Crystals of space group P4_2/mcm compared by densities

For 10 crystals of space group P4_2/mcm we calculated the densities with PBE, running VASP, and the results are summarised below. The mean atomic mass column is derived from the formula and is not a result of the runs.

```
crystal  mean atomic mass (u)  density (g/cm³)
Tl                        204            10.72
Ag3Sb2                    113             7.11
PdB3                       35             4.91
Ba2ZnP2                    80             4.51
GaSe4                      77             4.38
CuH2                       22             4.17
C                          12             2.07
ScAl3F                     29             1.70
Ca2O                       32             1.70
K                          39             0.88
```

At the top end, Tl reaches a density of 10.72 g/cm³, and at the bottom end K has 0.88 g/cm³. On the whole, the density is higher where the mean atomic mass is higher. Not every pair fits. K has a mean atomic mass of 39 u and CuH2 one of 22 u, yet the density of K (0.88 g/cm³) is lower than that of CuH2 (4.17 g/cm³). K is less dense than CuH2 despite its heavier atoms, because they take up more room (74.1 Å³ per atom against 8.7 Å³). GaSe4 and PdB3 go against the tendency too. Although the mean atomic mass of GaSe4 (77 u) is higher than that of PdB3 (35 u), the density of GaSe4 (4.38 g/cm³) is lower than that of PdB3 (4.91 g/cm³). Although its atoms are heavier, GaSe4 is the less dense of the two. Its volume per atom is 29.2 Å³, against 11.7 Å³ for PdB3.